**Calculated band gaps for crystals that contain magnesium**

The table below gives the band gaps of 13 crystals that contain magnesium, calculated with HSE06@PBE in GPAW 26.7.0. The crystal structures had been relaxed with PBEsol before these calculations. The mean atomic mass comes from the formula of each crystal rather than from the calculations.

| crystal | structure | band gap (eV) | mean atomic mass (u) |
|---|---|---|---|
| Mg3AsP | P3m1 | 1.7 | 35.76 |
| Mg2P2O7 | C2/m | 7.4 | 20.23 |
| MgHfS3 | P4mm | 1.8 | 59.80 |
| NaMgHCl2 | P2/m | 5.4 | 23.84 |
| Mg6WSeO12 | R-3 | 4.6 | 30.03 |
| Mg4Ta2O9 | P3c1 | 6.2 | 40.21 |
| CsNaMgSe2 | P-4m2 | 2.3 | 67.63 |
| Rb2LuYMg8Sb8 | C2/m | 0.8 | 80.17 |
| MgSn4O5 | P6_3mc | 1.1 | 57.91 |
| MgTa2O6 | Pmn2_1 | 5.1 | 53.58 |
| MgZnHg2S4 | Pmm2 | 1.6 | 77.39 |
| MgF2 | P6_3/mmc | 7.9 | 20.77 |
| Ca2Mg2OF6 | Pmmn | 6.5 | 23.52 |

As a rule, the mean atomic mass is lower where the band gap is larger, though the trend is not strict. Compare Mg4Ta2O9 with Mg6WSeO12: the band gap is 6.2 eV for Mg4Ta2O9 and 4.6 eV for Mg6WSeO12, so Mg4Ta2O9 has the larger band gap. Its mean atomic mass, however, is higher, 40.21 u against 30.03 u. At 7.9 eV, the band gap of MgF2 is the largest in the set. At the other end is Rb2LuYMg8Sb8, with 0.8 eV.